**Values of effective hole mass and band gap in a set of crystals that contain sulfur**

For 13 crystals that contain sulfur, the effective hole mass and band gap were calculated with LAK using VASP, and the results are collected below. Crystal structures were taken from earlier r2SCAN relaxations. The mean atomic mass is not a calculated result but follows from the chemical formula.

| crystal | structure | hole mass (mₑ) | mean atomic mass (u) | band gap (eV) |
|---|---|---|---|---|
| SnPb4Se2S3 | I4mm | 0.178 | 120.16 | 0.367 |
| CdHgSeS | P3m1 | 0.160 | 106.01 | 0.468 |
| CdPb2S3 | Immm | 0.351 | 103.83 | 1.242 |
| Cd4Te2SeS | Pm | 0.286 | 101.98 | 0.752 |
| In4TeSe2S | Fmm2 | 0.372 | 97.11 | 0.398 |
| Cd12TeSe2S9 | P31m | 0.431 | 80.13 | 1.212 |
| Cd5SeS4 | R3m | 0.465 | 76.93 | 1.489 |
| HfSnS4 | Imma | 0.781 | 70.91 | 1.063 |
| Mg6Te4SeS | Cm | 0.377 | 63.94 | 0.957 |
| SrAgSF | P4/nmm | 0.991 | 61.64 | 2.030 |
| AlAgSeS | R3m | 0.542 | 61.47 | 0.390 |
| SnSbPS6 | R3 | 0.633 | 51.53 | 0.718 |
| HfP2S6 | Fdd2 | 1.671 | 48.09 | 2.926 |

The largest effective hole mass in the table belongs to HfP2S6 (1.671 mₑ), the smallest effective hole mass to CdHgSeS (0.160 mₑ). Across the table, a larger effective hole mass generally occurs with a lower mean atomic mass. Exceptions exist. One is Cd5SeS4, whose effective hole mass of 0.465 mₑ is larger than the 0.377 mₑ of Mg6Te4SeS, while its mean atomic mass of 76.93 u is higher than the 63.94 u of Mg6Te4SeS. A mean effective hole mass of 0.351 mₑ holds for the 8 crystals that contain selenium, compared with 0.885 mₑ for the remaining ones.